Calculated volume per atom and minimum direct gap for crystals of two elements

I calculated the volume per atom and minimum direct gap of 14 crystals of two elements with PBE, using GPAW, and the table lists the results.

| crystal | volume per atom (Å³) | minimum direct gap (eV) |
|---|---|---|
| CsBr (rock salt) | 50.520 | 4.268 |
| BaI2 (Pnma) | 44.351 | 3.531 |
| Sr2Ge (Pnma) | 34.282 | 0.395 |
| KBr (CsCl type) | 32.853 | 4.152 |
| WSe3 (P4/ncc) | 32.777 | 0.603 |
| NaBr (CsCl type) | 25.997 | 3.471 |
| AlAs (wurtzite) | 23.583 | 1.679 |
| MgS (wurtzite) | 23.078 | 3.382 |
| Mg3P2 (Pn-3m) | 21.813 | 1.226 |
| WO3 (Cmcm) | 14.339 | 1.426 |
| SbF3 (Fm-3m) | 11.504 | 3.441 |
| ZnO (P6_422) | 11.036 | 0.710 |
| SiC2 (P-3m1) | 9.276 | 2.142 |
| BeH2 (P3_121) | 7.823 | 6.204 |

The minimum direct gap ranges from 0.395 eV for Sr2Ge to 6.204 eV for BeH2. Knowing the volume per atom of a crystal in this table tells little about its minimum direct gap. Compare KBr and WSe3: similar volume per atom, 32.853 Å³ and 32.777 Å³, but distinctly different minimum direct gap, 4.152 eV and 0.603 eV. Among the crystals that contain bromine, 3 in all, the minimum direct gap averages 3.964 eV. The remaining crystals average 2.249 eV.